Here I collect 8 elemental crystals and give their exciton binding energy and refractive index at 589 nm with excitons, each calculated with HSE06+BSE using VASP. For the structures themselves I relied on a prior relaxation with HSE06+D3.

\begin{tabular}{lrrr}
\hline
crystal & structure & binding energy of the lowest direct exciton (eV) & refractive index at 589 nm, with excitons \\
\hline
He & fcc & 5.63 & 1.15 \\
S & P3\_221 & 0.76 & 2.60 \\
Ne & fcc & 3.98 & 1.16 \\
Kr & hcp & 2.01 & 1.45 \\
Ar & fcc & 2.52 & 1.39 \\
N & Immm & 6.40 & 1.40 \\
Kr & bcc & 2.03 & 1.47 \\
N & Pa-3 & 6.44 & 1.39 \\
\hline
\end{tabular}

- The exciton binding energy ranges from 0.76 eV for S to 6.44 eV for N (Pa-3).
- As a tendency, the exciton binding energy falls as the refractive index at 589 nm with excitons rises in this table.
- Compare N (Immm) with Ne. Although N (Immm) has the higher refractive index at 589 nm with excitons, 1.40 against 1.16, its exciton binding energy of 6.40 eV is larger than that of Ne, 3.98 eV.